Computed values of formation energy, band gap and mean nearest-neighbour distance for crystals that contain sulfur

For 11 crystals that contain sulfur, the formation energy, band gap and mean nearest-neighbour distance were calculated with LDA in CP2K 2026.2, and the results are collected in the following table.

```
crystal	formation energy (eV/atom)	band gap (eV)	mean nearest-neighbour distance (Å)
CdZnS2 (P-4m2)	-0.79	1.26	2.36
Zn6Te2SeS3 (Pmm2)	-0.68	1.08	2.39
Sb2S3 (Pnma)	-0.34	1.04	2.54
GaInS2 (R3m)	-0.67	0.82	2.41
Sn2SeS3 (R-3m)	-0.44	0.54	2.58
Cd5TeS4 (I4/m)	-0.49	0.00	2.63
Mo2TeS3 (P-3m1)	-0.82	0.00	2.45
Sn2Pb2TeSe2S (Pmmm)	-0.41	0.00	2.95
GeTe3S (Cm)	0.02	0.00	2.68
Ti2FeS4 (C2/m)	-1.45	0.00	2.27
Cd3SeS2 (P2/m)	-0.54	0.00	2.70
```

The formation energy and the mean nearest-neighbour distance are broadly related in the same sense, a higher formation energy usually going with a larger mean nearest-neighbour distance. An exception is provided by Sb2S3 and Cd3SeS2. The formation energy is higher for Sb2S3, at −0.34 eV/atom compared with −0.54 eV/atom, yet the mean nearest-neighbour distance of Sb2S3 is smaller, at 2.54 Å compared with 2.70 Å. The formation energy ranges from −1.45 eV/atom for Ti2FeS4 to 0.02 eV/atom for GeTe3S. The band gaps obtained with LDA usually fall below the measured values.